We list below the density of states near the Fermi level, volume per atom and Fermi velocity of 14 crystals of space group P4/mmm. None of these numbers is measured: all come from optB88-vdW calculations run in SIESTA 5.4.2.

```
crystal  DOS within 0.2 eV of the Fermi level (states/eV per atom)  volume per atom (Å³)  mean Fermi velocity (×10⁵ m/s)
SrCuO2                                                       0.191                  13.6                            6.45
HfTiCN                                                       0.299                  11.1                            6.62
ZrHfN2                                                       0.320                  12.0                            9.87
NaSb                                                         0.351                  26.6                           11.10
HfGeN2                                                       0.356                  12.2                            6.89
TaAl                                                         0.383                  16.9                            5.97
ZrTiN2                                                       0.438                  11.1                            6.94
ZrHfB2                                                       0.578                  14.5                            6.41
FePt                                                         0.682                  14.1                            4.96
Zr2TeN                                                       0.776                  19.8                            5.74
Y2CoAg                                                       0.809                  20.9                            3.96
FeCo2Ni                                                      0.943                  11.0                            3.28
TiCo2Ni                                                      1.024                  11.6                            2.31
Co2NiRu                                                      1.463                  11.6                            2.77
```

For these crystals, the Fermi velocity does not rise or fall in any regular way with the volume per atom.